## Crystals that contain oxygen: formation energy and density of states near the Fermi level

In this section I turn to 10 crystals that contain oxygen. Their formation energy and density of states near the Fermi level, as listed below, come from calculations with PBE that I carried out in GPAW.

```json
[
  {"crystal": "Na4PtO4 (I4/m)", "formation energy (eV/atom)": -1.15, "DOS within 0.2 eV of the Fermi level (states/eV per atom)": 1.1},
  {"crystal": "V2O3 (R-3c)", "formation energy (eV/atom)": -2.23, "DOS within 0.2 eV of the Fermi level (states/eV per atom)": 0.9},
  {"crystal": "HfWO4 (Cmmm)", "formation energy (eV/atom)": -2.45, "DOS within 0.2 eV of the Fermi level (states/eV per atom)": 0.8},
  {"crystal": "Cu2SeO (P-6m2)", "formation energy (eV/atom)": -0.07, "DOS within 0.2 eV of the Fermi level (states/eV per atom)": 0.7},
  {"crystal": "BaAl2PbO6 (P4/mmm)", "formation energy (eV/atom)": -2.09, "DOS within 0.2 eV of the Fermi level (states/eV per atom)": 0.6},
  {"crystal": "BiVO4 (P-4m2)", "formation energy (eV/atom)": -1.38, "DOS within 0.2 eV of the Fermi level (states/eV per atom)": 0.3},
  {"crystal": "NbWO5 (I4mm)", "formation energy (eV/atom)": -2.25, "DOS within 0.2 eV of the Fermi level (states/eV per atom)": 0.3},
  {"crystal": "NbO2 (I4_1/amd)", "formation energy (eV/atom)": -2.54, "DOS within 0.2 eV of the Fermi level (states/eV per atom)": 0.3},
  {"crystal": "Na2VZnO4 (P-6m2)", "formation energy (eV/atom)": -1.65, "DOS within 0.2 eV of the Fermi level (states/eV per atom)": 0.2},
  {"crystal": "Na2NbZnO4 (P-6m2)", "formation energy (eV/atom)": -1.79, "DOS within 0.2 eV of the Fermi level (states/eV per atom)": 0.1}
]
```

The formation energy gives little indication of the density of states near the Fermi level here. The two do not appear to be related in any clear way. I find V2O3 and NbWO5 almost equal in formation energy (−2.23 eV/atom and −2.25 eV/atom), yet far apart in density of states near the Fermi level (0.9 states/eV per atom and 0.3 states/eV per atom).

Calculations of this kind do not show whether all of these crystals can be made, and some of them exist only on paper.